The table lists 10 crystals that contain arsenic together with their elastic constant C13 and bulk modulus. All values were calculated with PBEsol in GPAW.

| crystal | structure | C13 (GPa) | bulk modulus (GPa) |
|---|---|---|---|
| WAs | I4_1md | 171.7 | 222.63 |
| B3BiSbAs | P3m1 | 36.2 | 105.11 |
| AlAs | wurtzite | 36.7 | 72.35 |
| Al3SbAsP | P3m1 | 36.8 | 68.10 |
| Ga6SbAs5 | P31m | 30.1 | 66.98 |
| ZnSnAs2 | I-42d | 47.1 | 60.82 |
| Y4AsPSe3 | P-6m2 | 33.8 | 59.51 |
| SrZnCdAs2 | P3m1 | 34.4 | 57.51 |
| CsSnAs | P6_3mc | 16.1 | 26.95 |
| Na3AsSe4 | P-42_1c | 15.1 | 22.43 |

There is a general trend between the bulk modulus and the elastic constant C13. It is not strict, but a higher bulk modulus mostly means a higher elastic constant C13. An example against the trend is B3BiSbAs compared with ZnSnAs2. With 105.11 GPa against 60.82 GPa, B3BiSbAs has the higher bulk modulus. Its elastic constant C13, however, is lower: 36.2 GPa against 47.1 GPa. Look at the column for the bulk modulus. Its largest entry, 222.63 GPa, is that of WAs. Its smallest entry, 22.43 GPa, is that of Na3AsSe4. We should keep one limit in mind. The calculations say nothing about whether each crystal can be made. Some are purely theoretical.